For 7 crystals of space group R-3m that contain nitrogen, the table gives the minimum optical phonon frequency and volume per atom. These are calculated values, obtained with SevenNet-0 in SevenNet.

```
crystal   min. optical phonon at Γ (cm⁻¹)  volume per atom (Å³)
Zr3Si3N8                           139.28                11.096
Zr3Sn3N8                            93.34                13.641
MgGeN2                             160.03                 9.870
GaSbN2                            −375.27                12.466
Zr3Ge3N8                           130.11                12.129
TaNb4N5                             50.42                11.152
ScGaN2                             111.25                10.648
```

By and large, the volume per atom and the minimum optical phonon frequency move in opposite directions here: where the volume per atom is larger, the minimum optical phonon frequency is usually lower. There are exceptions, Zr3Si3N8 among them. Its volume per atom (11.096 Å³) is larger than that of ScGaN2 (10.648 Å³), while its minimum optical phonon frequency (139.28 cm⁻¹) is higher than that of ScGaN2 (111.25 cm⁻¹).

In Zr3Si3N8 11.096 Å³, Zr3Ge3N8 12.129 Å³, Zr3Sn3N8 13.641 Å³, a single element moves down its group from one entry to the next, and each step brings a rise in the volume per atom. Averaged over the 3 crystals that contain zirconium, the volume per atom is 12.289 Å³, compared with 11.034 Å³ for the rest. At 13.641 Å³, Zr3Sn3N8 tops the table in volume per atom, while MgGeN2 sits at the bottom with 9.870 Å³.

In the phonon table, a negative frequency stands for an imaginary one. An imaginary frequency means the structure is not stable in this form.